For 8 crystals that contain germanium, the table gives volume per atom, density and formation energy as calculated with PBE in the unnamed code.

```
crystal             volume per atom (Å³)  density (g/cm³)  formation energy (eV/atom)
Pt2SiGe (P2_1/m)                  16.170           12.602                       -0.57
CoPt3Si3Ge (Pm)                   14.754           11.270                       -0.58
Ti3Co2NiGe3 (Amm2)                13.873            7.156                       -0.61
Ge4SnPb3 (Amm2)                   32.597            6.564                        0.20
Ge2Sn2TeO (P4mm)                  23.056            6.317                       -0.01
GaAuGeTe3Se (P1)                  30.504            6.230                       -0.20
Ge2Sn5C5 (Cm)                     18.875            5.857                        0.82
GeAs2Te2S2 (Imm2)                 27.441            4.684                        0.03
```

A tendency is clear: where the volume per atom is larger, the formation energy is mostly higher too. GaAuGeTe3Se runs against this: its volume per atom is larger than that of Ge2Sn5C5 (30.504 Å³ against 18.875 Å³), yet its formation energy, -0.20 eV/atom, is lower than the 0.82 eV/atom of Ge2Sn5C5. Of the crystals in the table, Ge2Sn5C5 has the highest formation energy, 0.82 eV/atom, and Ti3Co2NiGe3 the lowest formation energy, -0.61 eV/atom. Taking the 3 crystals that contain tin as one group, their mean formation energy is 0.34 eV/atom, against -0.39 eV/atom for the rest.